What follows is a table of 12 crystals that contain tin together with their mean nearest-neighbour distance and minimum direct gap. The values are not measured but calculated, using PBEsol as implemented in GPAW. The mean atomic mass in the table is not a result of the calculations but follows directly from the chemical formula.

| crystal | structure | mean nearest-neighbour distance (Å) | minimum direct gap (eV) | mean atomic mass (u) |
|---|---|---|---|---|
| Ca2TiSnO6 | I4/m | 2.0518 | 3.206 | 34 |
| SnSiO4 | Imm2 | 1.7013 | 2.812 | 35 |
| Ca3Nb2SnO9 | P-3m1 | 2.0711 | 1.640 | 38 |
| Si10Ge5Sn | P1 | 2.3802 | 0.423 | 48 |
| K2SnAs2S6 | P-3 | 2.4661 | 1.596 | 49 |
| CrCuSnS4 | Imma | 2.3310 | 0.418 | 52 |
| ZrHfSn2O8 | P422 | 2.0307 | 3.012 | 53 |
| Ba2TiSnO6 | P4mm | 2.1353 | 3.095 | 54 |
| Na2CdSnSe3S | Cm | 2.5535 | 0.966 | 68 |
| ZrSnPb2O6 | Fm-3m | 2.2121 | 2.449 | 72 |
| CdHgSnS4 | I-4 | 2.4537 | 0.942 | 80 |
| Cs2SnPbBr6 | P4/m | 3.0728 | 0.932 | 107 |

The largest mean nearest-neighbour distance in the table belongs to Cs2SnPbBr6 and the smallest to SnSiO4, the two values being 3.0728 Å and 1.7013 Å. Comparing the mean nearest-neighbour distance with the minimum direct gap, one finds that a larger mean nearest-neighbour distance goes with a smaller minimum direct gap in most of the table.

A departure from this tendency is seen for Na2CdSnSe3S and CrCuSnS4. Of the two, Na2CdSnSe3S has the larger mean nearest-neighbour distance, 2.5535 Å compared with 2.3310 Å, whereas its minimum direct gap, 0.966 eV, is larger than the 0.418 eV of CrCuSnS4. Ca3Nb2SnO9, with a mean nearest-neighbour distance of 2.0711 Å, and ZrHfSn2O8, with 2.0307 Å, are hardly to be told apart by this measure, but their minimum direct gaps, 1.640 eV and 3.012 eV, are clearly different.